Calculated ionisation energy, electron affinity and band gap of films with (100) faces

Calculations with MS2 in VASP give the ionisation energy, electron affinity and band gap for the 10 films with (100) faces in the table below. Before these calculations, the structures were relaxed with a different method, PBEsol.

```
crystal         crystal structure                    film  ionisation energy (eV)  electron affinity (eV)  band gap (eV)
Al3In2As5(100)               Imm2                   6.2 Å                    5.37                    4.85           0.52
TaNO(100)                    C2/m                  18.6 Å                    6.93                    4.59           2.33
Zr3Se2O4(100)                   –  8 Å, Se at the surface                    6.68                    4.56           2.12
In2SeS(100)                Pmn2_1                   8.1 Å                    5.55                    4.37           1.18
GePbSeS(100)               Pmn2_1                   8.0 Å                    4.78                    3.71           1.07
Si2Ge(100)                   C2/m        17.5 Å, H-capped                    4.87                    3.69           1.18
AlGa4AsP4(100)               Imm2                   3.9 Å                    5.65                    3.66           1.99
ZrO2(100)                       –   8 Å, O at the surface                    7.44                    3.53           3.91
KLiZnS2(100)                I-4m2                   5.9 Å                    4.57                    2.93           1.63
HfO2(100)                P4_2/nmc                   3.6 Å                    6.27                    2.10           4.17
```

If we compare two crystals, the one with the larger band gap will in most cases also have the higher ionisation energy. One exception: KLiZnS2(100) has a larger band gap than Al3In2As5(100) (1.63 eV against 0.52 eV), while its ionisation energy is lower (4.57 eV against 5.37 eV).

The same kind of exception appears with HfO2(100) and TaNO(100). Here HfO2(100) is the one with the larger band gap, 4.17 eV as opposed to 2.33 eV, yet the ionisation energy of HfO2(100), 6.27 eV, is lower than the 6.93 eV found for TaNO(100). Splitting the table in two, we find a mean ionisation energy of 6.83 eV for the 4 crystals that contain oxygen and of 5.13 eV for the rest.